Calculated distance to the site's neighbours and density of states near the Fermi level of point defects in crystals that contain carbon

This brief records the distance to the site's neighbours and density of states near the Fermi level calculated for 16 point defects in crystals that contain carbon. All values came from PBE calculations run in GPAW.

```
crystal    crystal structure                             defect  mean distance to neighbours (Å)  DOS within 0.4 eV of the Fermi level (states/eV per atom)
TiTaSi2C4               P3m1                              25% P                             1.90                                                       0.36
Hf3CN2                 P-3m1                           16.7% Pb                             2.89                                                       0.19
Hf3TiC4                 Cmmm                           16.7% Nb                             2.28                                                       0.18
Ti2GaC              P6_3/mmc                             25% Pb                             3.08                                                       0.40
TaSiC2                  P3m1         Bi-doped, cell of 36 atoms                             2.30                                                       0.30
TiTaNbC3                P3m1         Hf-doped, cell of 24 atoms                             2.26                                                       0.33
WSiC2                    R3m                            12.5% P                             2.19                                                       0.44
Si3C                   P-4m2                            16.7% P                             1.99                                                       0.18
TiNbAlC                P-6m2                              25% N                             2.14                                                       0.39
Si2Ge2C                  R3m         Bi-doped, cell of 30 atoms                             2.68                                                       0.23
ScTaInC                P-6m2                             25% Pb                             3.22                                                       0.34
Ti2GeC              P6_3/mmc         Sc-doped, cell of 32 atoms                             2.23                                                       0.42
Ti3AlC2             P6_3/mmc                              25% P                             2.44                                                       0.49
YCI                        –  Br-doped, sheet, cell of 24 atoms                             2.96                                                       0.24
ZrTa2C3                P-3m1                            16.7% B                             2.29                                                       0.27
TaC                rock salt          V-doped, cell of 32 atoms                             2.21                                                       0.34
```

No clear relation between the density of states near the Fermi level and the distance to the site's neighbours appeared in this table. For the 7 entries that contain titanium, the mean density of states near the Fermi level came to 0.37 states/eV per atom. For the others it came to 0.28 states/eV per atom.